# Crystals of space group P2_1/c that contain sulfur: computed minimum direct gap and volume per atom

For 9 crystals of space group P2_1/c that contain sulfur we compute the minimum direct gap and volume per atom with HSE06+D3 in VASP. The table gives the values.

```
crystal   minimum direct gap (eV)  volume per atom (Å³)
H4CSN2                        5.6                  11.9
H3C4S                         3.6                  12.0
H2C4SN                        3.9                  12.1
H2C5S2N2                      2.5                  13.5
H3C4S3N                       1.5                  14.2
HC5SIO                        2.0                  17.3
SiS2                          4.5                  23.9
GeS2                          3.9                  25.6
SnS2                          3.1                  29.4
```

The minimum direct gap is largest for H4CSN2, at 5.6 eV, and smallest for H3C4S3N, at 1.5 eV. For these crystals, knowing the volume per atom tells us little about the minimum direct gap.